The table lists density and volume per atom for 16 crystals of space group Pnma, calculated at the PBE level with VASP. Unlike the other columns, the mean atomic mass follows directly from the formula.

```
crystal  density (g/cm³)  mean atomic mass (u)  volume per atom (Å³)
FeHO2                4.2                 22.21                  8.79
TiSO5                2.7                 22.85                 14.11
Zn2BrN               5.0                 56.17                 18.82
CuAsS                4.7                 56.84                 19.96
TiRuSi               6.7                 59.01                 14.57
MoP                  7.2                 63.46                 14.57
NiAgP                7.7                 65.85                 14.13
PbZrO3               8.0                 69.28                 14.42
AgAsS                4.9                 71.62                 24.20
InS                  5.0                 73.44                 24.21
HfPbS3               6.4                 96.37                 24.84
HfNbSi               9.3                 99.83                 17.74
LaAsTe               6.6                113.81                 28.82
Bi2Se3               7.1                130.97                 30.50
CsPbI3               4.9                144.16                 48.57
ZrAu4               15.8                175.82                 18.42
```

Where the volume per atom is larger, the mean atomic mass is mostly higher too. The tendency does not hold for Zn2BrN and PbZrO3. With a larger volume per atom (18.82 Å³ against 14.42 Å³), Zn2BrN still has a lower mean atomic mass (56.17 u against 69.28 u). Another counterexample comes from HfPbS3, whose volume per atom (24.84 Å³) is larger than that of ZrAu4 (18.42 Å³). Its mean atomic mass, however, is lower, at 96.37 u versus 175.82 u for ZrAu4. The volumes per atom span 8.79 Å³ (FeHO2) to 48.57 Å³ (CsPbI3). The 3 crystals that contain oxygen have a mean volume per atom of 12.44 Å³, the others one of 23.03 Å³.